### Computed effective electron mass, effective hole mass and band gap for crystals that contain thallium

The table lists the effective electron mass, effective hole mass and band gap of 9 crystals that contain thallium, calculated with PBEsol in VASP.

| crystal | structure | electron mass (mₑ) | hole mass (mₑ) | band gap (eV) |
|---|---|---|---|---|
| Tl2SnPbI6 | P4/mmm | 0.088 | 0.04 | 0.443 |
| Tl3AsSe2S | Cm | 0.280 | 0.29 | 0.329 |
| Tl4SnS4 | P-43m | 0.369 | 0.44 | 0.966 |
| GaTlS2 | I222 | 0.310 | 0.49 | 0.353 |
| NaTlCl3 | Fm-3m | 0.232 | 0.52 | 0.556 |
| NaTlH2O2 | Pm | 0.586 | 0.76 | 1.878 |
| Tl2MoO6 | P-31m | 0.392 | 1.26 | 1.023 |
| CsMg2TlCl6 | P-6m2 | 0.536 | 1.65 | 4.366 |
| KTlTe | Pnma | 0.479 | 2.17 | 0.820 |

Crystals with a larger band gap tend to have a larger effective electron mass as well. Tl2SnPbI6 runs against this trend: its band gap is larger than that of Tl3AsSe2S (0.443 eV against 0.329 eV), yet its effective electron mass is smaller (0.088 mₑ against 0.280 mₑ). Of all entries, CsMg2TlCl6 has the largest band gap, at 4.366 eV, and Tl3AsSe2S the smallest band gap, at 0.329 eV.